# Calculated density and net spin moment per atom of crystals of space group P-43m

This table gives calculated density and net spin moment per atom for 9 crystals of space group P-43m. The method is PBEsol, and the program is the unnamed code. The column of mean atomic masses is derived from the formulas rather than computed.

| crystal | density (g/cm³) | net moment per atom (μB) | mean atomic mass (u) |
|---|---|---|---|
| Fe7RhRe4Si4 | 11.7 | 0.6 | 84 |
| Mn4FeRh7Si4 | 9.1 | 1.2 | 69 |
| Mn4Fe7RhSi4 | 7.9 | 0.8 | 52 |
| V4Fe7RhSi4 | 7.6 | 0.3 | 51 |
| FeCu3Se4 | 5.8 | 0.4 | 70 |
| MnCd3Te4 | 5.7 | 0.6 | 113 |
| Mg3Fe3As4 | 5.0 | 0.4 | 54 |
| FeCu3S4 | 4.3 | 0.4 | 47 |
| Li3CrS4 | 1.7 | 0.1 | 25 |

Crystals with a higher density mostly have a larger net spin moment per atom as well. V4Fe7RhSi4 and MnCd3Te4 go against the tendency. With 7.6 g/cm³ against 5.7 g/cm³, the density of V4Fe7RhSi4 is higher, while its net spin moment per atom, 0.3 μB, is smaller than that of MnCd3Te4, 0.6 μB. Of all entries, Mn4FeRh7Si4 shows the largest net spin moment per atom and Li3CrS4 the smallest net spin moment per atom. A mean net spin moment per atom of 0.9 μB holds for the 3 crystals that contain manganese, against 0.4 μB for the rest.